## Elastic constant C11, bulk modulus, Debye temperature and minimum optical phonon frequency of crystals of space group P3m1

The values in the following table are the elastic constant C11, bulk modulus, Debye temperature and minimum optical phonon frequency of 10 crystals of space group P3m1. I obtained them from PET-OMat-S+D3(BJ) calculations carried out in UPET.

| crystal | C11 (GPa) | bulk modulus (GPa) | elastic Debye temperature (K) | min. optical phonon at Γ (cm⁻¹) |
|---|---|---|---|---|
| Hg3TeSeS | 61.3 | 45.2 | 136 | 11 |
| ZnCdTe2 | 62.4 | 43.0 | 172 | 29 |
| BeCd2Te2Se | 69.3 | 47.7 | 184 | 17 |
| GaIn2Sb3 | 74.0 | 44.2 | 194 | 26 |
| Mg3Zn3Te5S | 69.8 | 45.5 | 206 | 21 |
| Zn3Te2Se | 88.5 | 52.1 | 225 | 26 |
| GaInAs2 | 101.5 | 60.7 | 263 | 40 |
| SrGaGeH | 135.6 | 52.6 | 358 | 125 |
| AlGa2In3N6 | 246.9 | 148.5 | 477 | 51 |
| ScGaInN3 | 347.3 | 193.4 | 560 | 108 |

I find the highest minimum optical phonon frequency for SrGaGeH and the lowest for Hg3TeSeS, at 125 cm⁻¹ and 11 cm⁻¹ respectively. A higher minimum optical phonon frequency mostly goes with a higher elastic constant C11 in this table. ZnCdTe2 has a higher minimum optical phonon frequency than Mg3Zn3Te5S (29 cm⁻¹ against 21 cm⁻¹), yet its elastic constant C11 is lower: 62.4 GPa against 69.8 GPa. I compared the 5 crystals that contain tellurium with the remainder. Their mean minimum optical phonon frequency is 21 cm⁻¹, that of the others 70 cm⁻¹.